# Calculated formation energy and volume per atom for crystals of space group P4/mbm

We calculated formation energy and volume per atom for 16 crystals of space group P4/mbm. The runs used PBE in VASP. Results are in the table. Note on the mass column: it is taken from the formula and was not calculated.

| crystal | formation energy (eV/atom) | mean atomic mass (u) | volume per atom (Å³) |
|---|---|---|---|
| Mg2MnIr5B2 | -0.43 | 109 | 13.1 |
| Tb2Ni2Pd | -0.56 | 108 | 18.6 |
| Sm2CdNi2 | -0.39 | 106 | 20.9 |
| Nd2InNi2 | -0.44 | 104 | 21.7 |
| Nd2CdNi2 | -0.36 | 104 | 21.6 |
| Pr2InNi2 | -0.42 | 103 | 22.1 |
| Tm2MgNi2 | -0.41 | 96 | 19.4 |
| Ho3V4RhB2 | -0.03 | 82 | 17.0 |
| TmNi9Sn2 | -0.24 | 78 | 13.5 |
| TbIn2Ni9 | -0.22 | 76 | 13.6 |
| PrMn9In2 | 0.09 | 72 | 15.4 |
| Zr9Ni2P4 | -1.01 | 71 | 17.9 |
| Dy2V10Fe3 | 0.38 | 67 | 15.8 |
| Ho2Fe5SiC2 | -0.11 | 66 | 11.5 |
| Sc2Al2Sn | -0.42 | 53 | 20.9 |
| NaNbO3 | -2.53 | 33 | 12.2 |

Dy2V10Fe3 has the highest formation energy in the table, at 0.38 eV/atom. NaNbO3 has the lowest, at -2.53 eV/atom. There is no clear trend between the volume per atom and the formation energy here.